This table covers 8 crystals of four elements. For each it gives median optical transition energy, onset of strong absorption and extinction coefficient at 193 nm, as calculated with TASK using VASP. Before these calculations, all crystal structures had been relaxed with HSE06.

| crystal | median optical transition energy (eV) | onset of absorption above 10 per μm (eV) | extinction coefficient at 193 nm |
|---|---|---|---|
| Mg4ZnHgAs4 (P3m1) | 4.6 | 2.254 | 2.6 |
| MgBeGe2P4 (I-4) | 5.5 | 2.880 | 2.6 |
| CuBSeS (I2_12_12_1) | 6.4 | 3.249 | 1.0 |
| Ti2SnPbO6 (I4mm) | 7.6 | 3.371 | 1.1 |
| AlGaTeS2 (Imm2) | 7.2 | 3.674 | 1.3 |
| AlGaTeS2 (Pmm2) | 7.1 | 3.738 | 1.5 |
| Ba2TaBiO6 (C2/m) | 8.3 | 4.268 | 1.3 |
| LaYAl2O6 (P4/mmm) | 10.7 | 5.867 | 0.4 |

The median optical transition energy is highest for LaYAl2O6 (10.7 eV) and lowest for Mg4ZnHgAs4 (4.6 eV). The median optical transition energy and the onset of strong absorption tend to go together. A higher median optical transition energy usually comes with a higher onset of strong absorption. Not every pair fits. For Ti2SnPbO6 the median optical transition energy is 7.6 eV, for AlGaTeS2 (Pmm2) it is 7.1 eV, so Ti2SnPbO6 has the higher median optical transition energy. Its onset of strong absorption, 3.371 eV, is still lower than that of AlGaTeS2 (Pmm2), 3.738 eV.